We calculated band gaps for 10 crystals that contain hydrogen with HSE06 in Quantum ESPRESSO, and the results are collected in the table below. The geometries were taken as relaxed with PBE, a different method from the one used for these results. The mean atomic mass column is worked out from the formula and is not an output of the calculations.

| crystal | band gap (eV) | mean atomic mass (u) |
|---|---|---|
| SrH2 (fluorite) | 1.763 | 30 |
| YH3 (ReO3 type) | 3.721 | 23 |
| RbKH2 (P4/mmm) | 3.824 | 32 |
| KH (rock salt) | 4.459 | 20 |
| MgH2 (Pbcn) | 4.765 | 9 |
| NaH (rock salt) | 4.835 | 12 |
| MgH4Cl2O2 (C2/m) | 6.807 | 15 |
| PH4F (P6_3mc) | 6.947 | 9 |
| KBH4 (F-43m) | 7.449 | 9 |
| H4NF (P6_3mc) | 7.772 | 6 |

For band gap, the range runs from 1.763 eV for SrH2 up to 7.772 eV for H4NF. Sorting by band gap mostly sorts by mean atomic mass in reverse: crystals with a larger band gap generally show a lower mean atomic mass. The trend breaks for MgH4Cl2O2 and MgH2. With 6.807 eV against 4.765 eV, the band gap of MgH4Cl2O2 is larger, while its mean atomic mass of 15 u is higher than the 9 u of MgH2.